Computed minimum direct gaps of selected crystals of three elements

This table holds calculated minimum direct gaps for 10 crystals of three elements. The calculations were done in the unnamed code at the HSE03 level. Before these calculations, all structures were relaxed with LDA. The mean atomic mass column needs no calculation, since it follows from the formula alone.

```
crystal           mean atomic mass (u)  minimum direct gap (eV)
Pb3TeS2 (I4/mmm)                135.55                     0.28
Ga2BiN3 (P3m1)                   65.07                     0.32
In2CS (R3m)                      68.43                     0.33
Mg4SiGe (P4/mmm)                 32.99                     0.37
MgSnN2 (R3m)                     42.76                     0.66
MgSiN2 (R3m)                     20.10                     2.84
CaCo2O4 (Pnma)                   31.71                     3.34
ZrGe3O8 (Cmmm)                   36.43                     3.79
CaCo2O4 (spinel)                 31.71                     3.98
ZrSi3O8 (Cmmm)                   25.29                     4.54
```

Crystals with a higher mean atomic mass mostly have a smaller minimum direct gap. Compare CaCo2O4 (spinel) with MgSiN2. The mean atomic mass of CaCo2O4 (spinel) is higher (31.71 u against 20.10 u), while its minimum direct gap is larger (3.98 eV against 2.84 eV), contrary to the tendency. The minimum direct gap ranges from 0.28 eV for Pb3TeS2 to 4.54 eV for ZrSi3O8.